## Crystals of space group Cm: minimum direct gaps

The minimum direct gaps given here for 6 crystals of space group Cm are computed values. They come from HSE06@PBE calculations carried out with GPAW 26.7.0. The atomic positions and cell shapes were taken from a prior PBE relaxation. Unlike the other columns, the mean atomic mass is not computed. It is fixed by the composition.

| crystal | minimum direct gap (eV) | mean atomic mass (u) |
|---|---|---|
| Na3Li2Ag3Se4 | 1.1 | 60 |
| Cd5Pb3Te8 | 1.7 | 138 |
| Cd4SeS3 | 1.7 | 78 |
| Al3BiO6 | 2.7 | 39 |
| Li2TaNbO6 | 5.1 | 38 |
| Y2SiGeO7 | 6.2 | 36 |

The minimum direct gap of Y2SiGeO7 is the largest in this set, at 6.2 eV. At the other end, Na3Li2Ag3Se4 has a minimum direct gap of 1.1 eV. In this table, the mean atomic mass mostly falls as the minimum direct gap rises. A few crystals may depart from this. Compare Cd5Pb3Te8 with Na3Li2Ag3Se4. The minimum direct gap is 1.7 eV for Cd5Pb3Te8 and 1.1 eV for Na3Li2Ag3Se4. The mean atomic mass, however, is 138 u for Cd5Pb3Te8 and 60 u for Na3Li2Ag3Se4, so that of Cd5Pb3Te8 is higher. Splitting the table helps here. The 3 crystals that contain oxygen average 4.7 eV in minimum direct gap, and the rest average 1.5 eV.